For 15 crystals that contain chlorine, the table gives net spin moment per atom and density of states near the Fermi level. The values come from PBEsol calculations that I run in VASP 6.6.1.

```
crystal	structure	net moment per atom (μB)	DOS within 0.2 eV of the Fermi level (states/eV per atom)
CeBrCl2	Pm	0.25	1.784
Fe2Sb2P3Cl3	Pmm2	0.44	0.602
LaSmCl6	P-6	0.62	1.079
RbCuCl3	P6_3/mmc	0.20	0.729
MgCoAsCl	P3m1	0.46	0.767
SmLuCl6	P-6	0.62	1.073
Cu2NCl	P3m1	0.16	0.932
EuLuCl6	P-6	0.75	0.953
CdNiCl4	I-4	0.33	0.843
NiCl3	R-3c	0.19	0.671
TiClF	P6_3/mmc	0.35	0.696
Fe2AsCl	R3m	0.98	0.604
Fe2NCl	C2	0.83	0.815
PrBi2ClO4	P4/mmm	0.23	1.050
MnCuCl4	Cmmm	0.67	0.520
```

Here the net spin moment per atom and the density of states near the Fermi level seem unrelated, at least in any way the table makes clear. Compare Fe2Sb2P3Cl3 and Fe2AsCl. Their density of states near the Fermi level is nearly equal, 0.602 states/eV per atom against 0.604 states/eV per atom, yet the net spin moment per atom is 0.44 μB for the one and 0.98 μB for the other. CeBrCl2 has the highest density of states near the Fermi level in the table, 1.784 states/eV per atom, and MnCuCl4 the lowest, 0.520 states/eV per atom.